**Crystals of space group Fmm2 that contain nitrogen: lattice parameter b and lattice parameter a**

This table gathers calculated lattice parameter b and lattice parameter a for 7 crystals of space group Fmm2 that contain nitrogen. The calculations were done in the unnamed code with PBEsol.

| crystal | b (Å) | a (Å) |
|---|---|---|
| CrW3C2N2 | 5.6661 | 5.54 |
| Ta2V2CN3 | 5.7336 | 5.52 |
| Ta2V2C3N | 5.8314 | 5.52 |
| Nb4CN3 | 5.9181 | 5.69 |
| Nb4C3N | 6.0126 | 5.70 |
| AlGaIn2As2N2 | 7.8699 | 6.71 |
| Sc7AlN8 | 8.8634 | 7.29 |

The lattice parameter a and the lattice parameter b mostly rise together here. CrW3C2N2 and Ta2V2C3N go against this. Although CrW3C2N2 has the larger lattice parameter a of the two, 5.54 Å against 5.52 Å, its lattice parameter b is smaller, 5.6661 Å against 5.8314 Å.